Results for crystals of three elements: band gaps

For 13 crystals of three elements, the band gaps were calculated with r2SCAN+SOC using the unnamed plane-wave code, and the results are collected in the table below. No calculation was needed for the mean atomic mass, which is obtained from the formula.

| crystal | structure | band gap (eV) | mean atomic mass (u) |
|---|---|---|---|
| LaAlO3 | cubic perovskite | 3.97 | 42.8 |
| CsCaF3 | cubic perovskite | 8.01 | 46.0 |
| LuAsO4 | I4_1/amd | 4.71 | 52.3 |
| BaZrO3 | cubic perovskite | 3.70 | 55.3 |
| CsCdF3 | cubic perovskite | 4.14 | 60.5 |
| BaSnO3 | cubic perovskite | 1.71 | 60.8 |
| SrCo2As2 | I4/mmm | 0.00 | 71.1 |
| BaZn2As2 | I4/mmm | 0.00 | 83.6 |
| La3SbO3 | C2/m | 0.96 | 83.8 |
| TlAsS2 | P2_1/c | 1.70 | 85.9 |
| CsPbCl3 | cubic perovskite | 1.01 | 89.3 |
| EuCd2Sb2 | P-3m1 | 0.00 | 124.1 |
| CsPbI3 | cubic perovskite | 0.33 | 144.2 |

There is a general tendency for the band gap to fall as the mean atomic mass rises: a higher mean atomic mass mostly goes with a smaller band gap. The trend does not hold everywhere. Compare CsPbCl3 and SrCo2As2, with a mean atomic mass of 89.3 u and 71.1 u respectively. Although CsPbCl3 has the higher mean atomic mass, its band gap of 1.01 eV is larger than the 0.00 eV found for SrCo2As2.